Surface energy and mean nearest-neighbour distance across films with (311) faces

Below are calculated values of the surface energy and mean nearest-neighbour distance for 18 films with (311) faces. The method throughout was PET-OMat-S, run in UPET 0.3.1.

```
crystal     crystal structure    film  surface energy (J/m²)  mean nearest-neighbour distance (Å)
Mo(311)                   bcc   3.8 Å                  2.892                                2.386
Be2B(311)        antifluorite  11.0 Å                  2.652                                1.920
V(311)                    bcc   4.1 Å                  2.621                                2.319
Co(311)                   fcc  13.8 Å                  2.604                                2.439
MnNi3(311)         Cu3Au type   5.3 Å                  2.462                                2.427
Ni(311)                   fcc  11.5 Å                  2.456                                2.429
Co3Rh(311)         Cu3Au type   6.5 Å                  2.327                                2.402
Ni3Si(311)         Cu3Au type   7.3 Å                  2.297                                2.344
Fe3Pt(311)         Cu3Au type   4.4 Å                  2.168                                2.501
Ni3Ge(311)         Cu3Au type   6.4 Å                  1.992                                2.388
GaFe3(311)         Cu3Au type   4.3 Å                  1.992                                2.430
CoSi2(311)           fluorite   6.4 Å                  1.867                                2.297
Mg2Si(311)       antifluorite  11.4 Å                  1.098                                2.636
LiAl3(311)         Cu3Au type  12.1 Å                  0.886                                2.774
Ag(311)                   fcc  12.5 Å                  0.831                                2.882
Au(311)                   fcc   8.6 Å                  0.803                                2.841
NiAs2(311)           fluorite   8.8 Å                  0.712                                2.429
Na2Te(311)       antifluorite   8.7 Å                  0.418                                2.955
```

Mean nearest-neighbour distance and surface energy broadly run against each other here: a larger mean nearest-neighbour distance usually comes with a lower surface energy. Co(311) goes against this: its mean nearest-neighbour distance is larger than that of CoSi2(311) (2.439 Å against 2.297 Å), yet its surface energy is higher (2.604 J/m² against 1.867 J/m²). The surface energy is highest for Mo(311) (2.892 J/m²) and lowest for Na2Te(311) (0.418 J/m²). With a mean nearest-neighbour distance of 2.402 Å, Co3Rh(311) is very near NiAs2(311) at 2.429 Å. The surface energy is another matter: 2.327 J/m² against 0.712 J/m².